**Survey of formation energy and maximum zone-centre phonon frequency without LO shift in crystals that contain lithium**

We ran PBEsol calculations in GPAW for 18 crystals that contain lithium. The table gives the resulting formation energy and maximum zone-centre phonon frequency without LO shift for each of them.

\begin{tabular}{lrrr}
\hline
crystal & structure & formation energy (eV/atom) & max. phonon at Γ, no LO shift (cm⁻¹) \\
\hline
LiSi2 & CdI2 type & 0.0442 & 483.1 \\
CaLi2 & I4/mmm & 0.0094 & 300.6 \\
LiAl & Fd-3m & -0.1695 & 369.6 \\
Li5Al4 & P-3m1 & -0.1788 & 396.1 \\
Li3Ga & Fm-3m & -0.2021 & 384.1 \\
LiAlSi & half-Heusler & -0.2076 & 372.1 \\
Li2CdAg & F-43m & -0.2332 & 356.8 \\
CaLi4MgSi2 & R3m & -0.2366 & 406.9 \\
Li2InAg & Heusler & -0.2601 & 371.2 \\
BaLi2Ga2 & I4/mmm & -0.2877 & 316.2 \\
Li2CuSn & F-43m & -0.3463 & 393.8 \\
LiHg & CsCl type & -0.4174 & 277.6 \\
LiInPtSn & F-43m & -0.4650 & 286.6 \\
Li3As & Fm-3m & -0.6896 & 383.8 \\
Li2Ga2TeSe3 & C2 & -0.8019 & 347.3 \\
CaLiAs & P-6m2 & -0.9028 & 456.4 \\
LiScS2 & P-6m2 & -1.6440 & 353.3 \\
Li4BrCl3 & C2/m & -1.8284 & 400.5 \\
\hline
\end{tabular}

At the top of the range, the formation energy of LiSi2 is highest, at 0.0442 eV/atom. At the bottom sits Li4BrCl3, with −1.8284 eV/atom. We see no clear connection between the maximum zone-centre phonon frequency without LO shift and the formation energy across these crystals. Li2CdAg and LiScS2 have nearly the same maximum zone-centre phonon frequency without LO shift (356.8 cm⁻¹ and 353.3 cm⁻¹), but their values of formation energy differ clearly: −0.2332 eV/atom against −1.6440 eV/atom. Not every crystal here is known to be makeable. Calculations of this kind can't settle that, and some exist only on paper.